## Comparing crystals that contain iron by maximum atomic spin moments

Using PBE+U in GPAW 26.7.0, we calculated the maximum atomic spin moments of 13 crystals that contain iron, and the results are collected in the table below. Before any of these values were calculated, the structures were relaxed using PBE. The figure for mean atomic mass is no product of the calculations: the formula fixes it.

```
crystal,max. spin moment of an atom (μB),mean atomic mass (u)
MnFeSO (Cm),4.43,40
CrFeCoO4 (Imma),4.22,33
ScFe2BiO6 (R3),4.19,46
SrMnFeAsO6 (R3),4.18,37
Fe2SnPbO6 (R3),4.14,53
CaFe4HgO8 (R3m),4.09,42
LiTiFeO4 (Imm2),4.07,25
TiFe2RuO6 (R3),4.05,36
Fe3O4 (Fd-3m),3.99,33
NaFeF3 (Cmcm),3.66,27
TiFeO3 (R-3),3.60,30
FeCl2 (rutile),3.59,42
LaFeBiO (P4/nmm),3.33,105
```

The maximum atomic spin moment and the mean atomic mass show no clear relation to each other here. Of all the crystals here, MnFeSO has the largest maximum atomic spin moment, at 4.43 μB, and LaFeBiO the smallest maximum atomic spin moment, at 3.33 μB.